# Calculation of lattice parameter a, transverse speed of sound and longitudinal speed of sound for crystals with the cubic perovskite structure

The lattice parameter a, transverse speed of sound and longitudinal speed of sound of 6 crystals with the cubic perovskite structure have been calculated with HSE06, using the unnamed plane-wave code. The results are collected in the following table.

| crystal | a (Å) | transverse speed of sound (km/s) | longitudinal speed of sound (km/s) |
|---|---|---|---|
| KTaO3 | 3.9862 | 4.41 | 7.495 |
| CaGeO3 | 3.7308 | 5.12 | 8.666 |
| BaSnO3 | 4.1215 | 3.77 | 6.408 |
| BaGeO3 | 3.9018 | 4.16 | 6.906 |
| BaSiO3 | 3.7745 | 4.63 | 7.771 |
| SrGeO3 | 3.7966 | 4.64 | 7.718 |

Of all entries, BaSnO3 has the largest lattice parameter a, at 4.1215 Å, while CaGeO3 has the smallest, at 3.7308 Å. A tendency is seen for the longitudinal speed of sound to fall as the lattice parameter a rises: a larger lattice parameter a mostly goes with a lower longitudinal speed of sound.

One exception is given by KTaO3, whose lattice parameter a (3.9862 Å) is larger than that of BaGeO3 (3.9018 Å) while its longitudinal speed of sound (7.495 km/s) is higher than that of BaGeO3 (6.906 km/s). A steady rise of the lattice parameter a is found down the group in the series CaGeO3 3.7308 Å, SrGeO3 3.7966 Å, BaGeO3 3.9018 Å.